Listed here are 10 crystals that contain antimony with their band gap, estimated Vickers hardness, Debye temperature and formation energy, calculated at the PBE level using GPAW 26.7.0.

```
crystal       structure  band gap (eV)  estimated Vickers hardness (GPa)  elastic Debye temperature (K)  formation energy (eV/atom)
In3Sb2P           I-4m2           0.00                                 3                         214.07                      -0.132
Ga2InSb3          I-4m2           0.00                                 4                         223.70                      -0.146
Al2GaInSb4        I-42m           0.43                                 4                         247.13                      -0.160
In4SbP3            Amm2           0.00                                 4                         254.85                      -0.181
Al3GaSb4          P-43m           0.44                                 4                         273.63                      -0.174
Al2In2SbAsP2       Pmm2           0.54                                 5                         305.06                      -0.301
Al3SbAs2           Imm2           1.14                                 5                         342.42                      -0.363
Al4SbAs3           Amm2           0.75                                 5                         350.72                      -0.379
Al4SbAs3          P-43m           0.75                                 5                         351.43                      -0.382
GaB2SbAs2          P3m1           0.00                                10                         427.70                       0.162
```

The Debye temperature ranges from 214.07 K for In3Sb2P to 427.70 K for GaB2SbAs2. The table shows a general trend of higher Debye temperatures in crystals with higher estimated Vickers hardnesses. The mean Debye temperature is 355.47 K for the 5 crystals that contain arsenic and 242.68 K for the others.